**Calculated maximum zone-centre phonon frequency without LO shift, bulk modulus and elastic constant C11 for crystals that contain mercury**

The table lists maximum zone-centre phonon frequency without LO shift, bulk modulus and elastic constant C11 for 15 crystals that contain mercury, calculated with LDA in SIESTA 5.4.2.

| crystal | structure | max. phonon at Γ, no LO shift (cm⁻¹) | bulk modulus (GPa) | C11 (GPa) |
|---|---|---|---|---|
| MgCdHgTe3 | P3m1 | 265.56 | 45 | 69 |
| ZnCdHgTe3 | P3m1 | 204.16 | 56 | 82 |
| MgHgS2 | P6_3mc | 383.73 | 62 | 85 |
| CdHgSeS | P3m1 | 272.94 | 63 | 77 |
| MgHg2S3 | P3m1 | 355.72 | 64 | 92 |
| MgHgS2 | R3m | 349.60 | 65 | 93 |
| Cd2HgSeS2 | P3m1 | 300.16 | 65 | 90 |
| MgCdHgS3 | P3m1 | 359.75 | 66 | 94 |
| Hg6TeS5 | P31m | 309.25 | 66 | 83 |
| Mg2HgAsP | P3m1 | 296.34 | 66 | 107 |
| ZnCdHgSe3 | P3m1 | 240.69 | 67 | 89 |
| Zn2HgS3 | R3m | 349.32 | 74 | 105 |
| CdHgS2 | P3m1 | 309.92 | 79 | 104 |
| ZnCdHgS3 | P3m1 | 351.72 | 80 | 103 |
| HgS | wurtzite | 323.13 | 82 | 115 |

The bulk modulus is highest for HgS at 82 GPa and lowest for MgCdHgTe3 at 45 GPa. A higher bulk modulus tends to go with a higher elastic constant C11 in this set. Compare Hg6TeS5 with MgHg2S3: bulk modulus 66 GPa and 64 GPa, elastic constant C11 83 GPa and 92 GPa. Here the higher bulk modulus comes with the lower elastic constant C11. Down one group, with only one element changed, the bulk modulus falls at each step: ZnCdHgS3 80 GPa, ZnCdHgSe3 67 GPa, ZnCdHgTe3 56 GPa. The 3 crystals that contain tellurium have a mean bulk modulus of 56 GPa, the others one of 69 GPa.